Comparing crystals that contain oxygen by minimum direct gaps

Below you will find 11 crystals that contain oxygen. Their minimum direct gaps were calculated with PBE+D3, and CP2K was the program used. Before these calculations, the crystal structures had been relaxed with PBE. Only the mean atomic mass is not calculated here. It is simply derived from the formula of each crystal.

```
crystal,minimum direct gap (eV),mean atomic mass (u)
KClO4 (Pnma),5.562,23.1
AlPO4 (P2_1),5.418,20.3
La2SO2 (P-3m1),3.450,68.4
NaLaO2 (I4_1/amd),3.076,48.5
Ga2O3 (R-3c),2.530,37.5
SnSiO4 (P-42_1m),1.614,35.1
SrSnO3 (cubic perovskite),1.553,50.9
CdSnO3 (R-3),1.046,55.8
CdSnO3 (Pnma),0.631,55.8
Ag2O3 (Fdd2),0.502,52.7
CuBiSeO (P4/nmm),0.307,91.9
```

Next, compare mean atomic mass and minimum direct gap. In this table, a higher mean atomic mass usually goes along with a smaller minimum direct gap. Exceptions do occur, such as La2SO2 compared with SrSnO3. With 68.4 u against 50.9 u, La2SO2 has the higher mean atomic mass, but its minimum direct gap (3.450 eV) is larger than that of SrSnO3 (1.553 eV). The 4 crystals that contain tin have a mean minimum direct gap of 1.211 eV. For the others, the mean is 2.978 eV. A quick scan shows that the minimum direct gap ranges from 0.307 eV for CuBiSeO up to 5.562 eV for KClO4.